# Table of gap between filled and empty levels and maximum atomic spin moment for point defects in crystals that contain oxygen

Here we compare 7 point defects in crystals that contain oxygen. We calculate their gap between filled and empty levels and maximum atomic spin moment with PBE, using CP2K 2026.2.

```
crystal    crystal structure                            defect  gap between filled and empty levels (eV)  max. spin moment of an atom (μB)
ScFe2BiO6                 R3      Bi vacancy, cell of 39 atoms                                      0.00                             3.941
Zr2HfTiO8              P-42m                           6.25% N                                      1.06                             0.830
SiO2                P4_12_12  H interstitial, cell of 25 atoms                                      4.38                             0.828
Ba2I2O                  Ibam                            25% Se                                      0.20                             0.798
SrZrO3                  Pnma                            25% Na                                      0.00                             0.157
AlGaO3                   R32                           4.17% N                                      1.02                             0.830
HfSiO4              I4_1/amd                            25% Nb                                      0.78                             1.012
```

Here the gap between filled and empty levels gives no clear guide to the maximum atomic spin moment.